## Calculated lattice parameter a and Fermi velocity of crystals with the Heusler structure

Calculations with PBE in VASP provided the lattice parameter a and Fermi velocity of 10 crystals with the Heusler structure, which are summarized in the table below. Note on the table: the mean atomic mass follows from the formula and is not an output of the calculations.

| crystal | mean atomic mass (u) | a (Å) | mean Fermi velocity (×10⁵ m/s) |
|---|---|---|---|
| LiMg2Ge | 32.0 | 6.74 | 7.8 |
| Mg2ZnPd | 55.1 | 6.46 | 11.1 |
| LiGa2Rh | 62.3 | 6.08 | 7.8 |
| LiAl2Ir | 63.3 | 6.04 | 7.6 |
| TiZn2Pt | 93.4 | 6.18 | 2.1 |
| NiAg2Sn | 98.3 | 6.52 | 6.0 |
| Mn2WSn | 103.1 | 6.09 | 2.8 |
| LaInAg2 | 117.4 | 7.25 | 6.2 |
| Ta2VOs | 150.8 | 6.34 | 4.5 |
| FePt2Ir | 159.6 | 6.20 | 2.9 |

Among these crystals, Mg2ZnPd has the highest Fermi velocity (11.1 ×10⁵ m/s), while TiZn2Pt has the lowest (2.1 ×10⁵ m/s). When the crystals are compared pairwise, the one with the higher mean atomic mass mostly has the lower Fermi velocity. An exception is found in LaInAg2 and TiZn2Pt. The mean atomic mass is 117.4 u for LaInAg2 and 93.4 u for TiZn2Pt, so LaInAg2 has the higher mean atomic mass, while its Fermi velocity, 6.2 ×10⁵ m/s, is higher than that of TiZn2Pt, 2.1 ×10⁵ m/s. Among the entries, 3 contain lithium. Their mean Fermi velocity is 7.7 ×10⁵ m/s, compared with 5.1 ×10⁵ m/s for the rest.